## Notes on crystals that contain silicon: minimum optical phonon frequency, band gap and shear modulus

The table below covers 16 crystals that contain silicon. Its columns give the minimum optical phonon frequency, band gap and shear modulus. None of these values was measured. They come from GFN1-xTB calculations in tblite 0.8.0.

| crystal | min. optical phonon at Γ (cm⁻¹) | band gap (eV) | shear modulus (GPa) |
|---|---|---|---|
| SiGe11 (Cm) | 48.23 | 0.00 | 33.06 |
| Si7Sn (I-42m) | 84.33 | 0.00 | 40.44 |
| Si3Ge3SnC (Cm) | 60.70 | 0.00 | 40.68 |
| HfSi4C5 (P3m1) | 55.49 | 1.25 | 45.05 |
| ZrSi5N8 (Pm) | 65.01 | 1.58 | 52.44 |
| Si2PbN4 (Pm) | 54.46 | 0.79 | 56.92 |
| Si2PbN4 (I-42d) | 86.55 | 1.28 | 64.65 |
| Si5SnN8 (Pm) | 94.14 | 1.63 | 73.44 |
| HfTaSi8C10 (Cm) | 86.92 | 0.00 | 88.09 |
| TaSi5C6 (Pm) | 101.70 | 0.00 | 99.61 |
| HfSi5N8 (F-43m) | 147.96 | 2.35 | 108.12 |
| Si3PbC4 (Pmm2) | 125.72 | 1.79 | 112.90 |
| Si7PbC8 (F-43m) | 125.31 | 1.84 | 121.52 |
| Si2PbN4 (Imma) | 82.09 | 0.58 | 129.44 |
| TiSi4GeN8 (F-43m) | 201.28 | 1.56 | 131.48 |
| HfSi5N8 (R-3m) | 136.68 | 1.51 | 153.48 |

The highest minimum optical phonon frequency belongs to TiSi4GeN8 (201.28 cm⁻¹). The lowest minimum optical phonon frequency belongs to SiGe11 (48.23 cm⁻¹). In most cases a higher minimum optical phonon frequency goes with a higher shear modulus. Take Si7Sn and Si2PbN4 (Pm). The minimum optical phonon frequency of Si7Sn is higher, 84.33 cm⁻¹ against 54.46 cm⁻¹. But its shear modulus is lower, 40.44 GPa against 56.92 GPa. Keep in mind that these calculations do not show whether every crystal here can be made. Some of them exist only on paper.